## Results for nitrogen-doped crystals: maximum gap near the Fermi level and maximum atomic spin moment

The following table holds maximum gap near the Fermi level and maximum atomic spin moment of 10 nitrogen-doped crystals, as computed with HSE06@PBE in GPAW. We take structures that were relaxed beforehand with PBEsol, not with the method of these calculations.

\begin{tabular}{lrrrr}
\hline
crystal & crystal structure & defect & max. gap near the Fermi level (eV) & max. spin moment of an atom (μB) \\
\hline
SnO2 & rutile & N-doped, +2\% biaxial strain in the (001) plane, cell of 24 atoms & 2.7 & 0.309 \\
Cs2O & Pnnm & N-doped, cell of 24 atoms & 1.7 & 0.304 \\
Si3GeO8 & Cmmm & N-doped, cell of 24 atoms & 3.0 & 0.287 \\
ZrSi3O8 & C2 & N-doped, cell of 24 atoms & 3.1 & 0.282 \\
HfSi3O8 & C2 & N-doped, cell of 24 atoms & 3.1 & 0.273 \\
ZrHfSi2O8 & I-4 & N-doped, cell of 24 atoms & 3.0 & 0.269 \\
AlGaO3 & R32 & N-doped, cell of 40 atoms & 2.6 & 0.264 \\
ZrO2 & P4\_2/mnm & N-doped, cell of 24 atoms & 2.6 & 0.258 \\
LiAlO2 & R-3m & N-doped, −0.75\% biaxial strain in the (0001) plane, cell of 28 atoms & 5.6 & 0.245 \\
Al2O3 & R3m & N-doped, cell of 35 atoms & 2.9 & 0.242 \\
\hline
\end{tabular}

For the maximum gap near the Fermi level, N-doped LiAlO2 leads the table with 5.6 eV, and N-doped Cs2O comes last with 1.7 eV. The maximum gap near the Fermi level does not follow the maximum atomic spin moment in any clear way here.